Each row of the table is one of 11 crystals that contain oxygen, and the columns give the band gap, density of states near the Fermi level and formation energy. These values were obtained by calculation with PBE+D3(BJ) in Quantum ESPRESSO.

```json
[
  {"crystal": "Cu2Au2O5 (P-3m1)", "band gap (eV)": 0.00, "DOS within 0.2 eV of the Fermi level (states/eV per atom)": 0.76, "formation energy (eV/atom)": 0.1209},
  {"crystal": "HgBiO2 (P6_3/mmc)", "band gap (eV)": 0.00, "DOS within 0.2 eV of the Fermi level (states/eV per atom)": 0.57, "formation energy (eV/atom)": -0.6248},
  {"crystal": "HgBiO2 (R-3m)", "band gap (eV)": 0.00, "DOS within 0.2 eV of the Fermi level (states/eV per atom)": 0.56, "formation energy (eV/atom)": -0.6252},
  {"crystal": "HgPbO2 (Pmma)", "band gap (eV)": 0.00, "DOS within 0.2 eV of the Fermi level (states/eV per atom)": 0.22, "formation energy (eV/atom)": -0.5978},
  {"crystal": "CuBiO2 (P4mm)", "band gap (eV)": 0.00, "DOS within 0.2 eV of the Fermi level (states/eV per atom)": 0.19, "formation energy (eV/atom)": -0.7074},
  {"crystal": "Bi2TeO2 (R-3m)", "band gap (eV)": 0.00, "DOS within 0.2 eV of the Fermi level (states/eV per atom)": 0.17, "formation energy (eV/atom)": -0.6398},
  {"crystal": "Sr2CuI2O2 (I4/mmm)", "band gap (eV)": 0.00, "DOS within 0.2 eV of the Fermi level (states/eV per atom)": 0.15, "formation energy (eV/atom)": -1.9202},
  {"crystal": "Ca2CuBr2O2 (I4/mmm)", "band gap (eV)": 0.00, "DOS within 0.2 eV of the Fermi level (states/eV per atom)": 0.13, "formation energy (eV/atom)": -2.0608},
  {"crystal": "Al2GePbO6 (P-3m1)", "band gap (eV)": 0.00, "DOS within 0.2 eV of the Fermi level (states/eV per atom)": 0.11, "formation energy (eV/atom)": -1.9102},
  {"crystal": "Al2SnPbO6 (P-3m1)", "band gap (eV)": 0.00, "DOS within 0.2 eV of the Fermi level (states/eV per atom)": 0.11, "formation energy (eV/atom)": -1.9778},
  {"crystal": "CaLi2SiO4 (P-3m1)", "band gap (eV)": 0.00, "DOS within 0.2 eV of the Fermi level (states/eV per atom)": 0.11, "formation energy (eV/atom)": -2.1636}
]
```

Sort the rows by formation energy and the density of states near the Fermi level mostly climbs along with it, so a higher formation energy usually means a higher density of states near the Fermi level. The trend breaks for Al2GePbO6 and Ca2CuBr2O2: Al2GePbO6 has a higher formation energy (-1.9102 eV/atom, against -2.0608 eV/atom for Ca2CuBr2O2), but the density of states near the Fermi level of Al2GePbO6 is lower, at 0.11 states/eV per atom against 0.13 states/eV per atom. The highest formation energy belongs to Cu2Au2O5 (0.1209 eV/atom), the lowest to CaLi2SiO4 (-2.1636 eV/atom).